Table of crystals of 5 elements with band gaps

I computed band gaps for 11 crystals of 5 elements with G0W0@r2SCAN, using VASP. The results are in the table. The geometries come from an earlier r2SCAN relaxation. The mean atomic mass follows from the formula alone.

| crystal | band gap (eV) | mean atomic mass (u) |
|---|---|---|
| BeCu2GeTe3Se (P1) | 0.5 | 83.81 |
| BeCu2GeTe2Se2 (C2) | 0.6 | 77.73 |
| Cu2HgSiSe3S (Cm) | 0.6 | 78.09 |
| Cu2HgSiSe2S2 (Fmm2) | 0.8 | 72.23 |
| BeCu2GeTeSe3 (P1) | 0.8 | 71.66 |
| Cu2HgSiSeS3 (Cm) | 0.9 | 66.36 |
| Zn2AlAgSe3S (Cm) | 2.6 | 66.82 |
| Zn2AlAgSe2S2 (Fmm2) | 2.8 | 60.96 |
| Zn2AlAgSeS3 (Cm) | 3.0 | 55.10 |
| CaMgAlAgS4 (I-4) | 3.7 | 40.93 |
| LaYSc3BiO9 (Cm) | 4.5 | 47.71 |

Of all entries, LaYSc3BiO9 has the largest band gap (4.5 eV) and BeCu2GeTe3Se the smallest (0.5 eV). The band gap and the mean atomic mass tend to move in opposite directions here.

Compare Zn2AlAgSe3S and Cu2HgSiSeS3. The band gap of Zn2AlAgSe3S is larger (2.6 eV against 0.9 eV), but its mean atomic mass, 66.82 u, is higher than that of Cu2HgSiSeS3, 66.36 u. The 6 crystals that contain copper have a mean band gap of 0.7 eV. The others average 3.3 eV.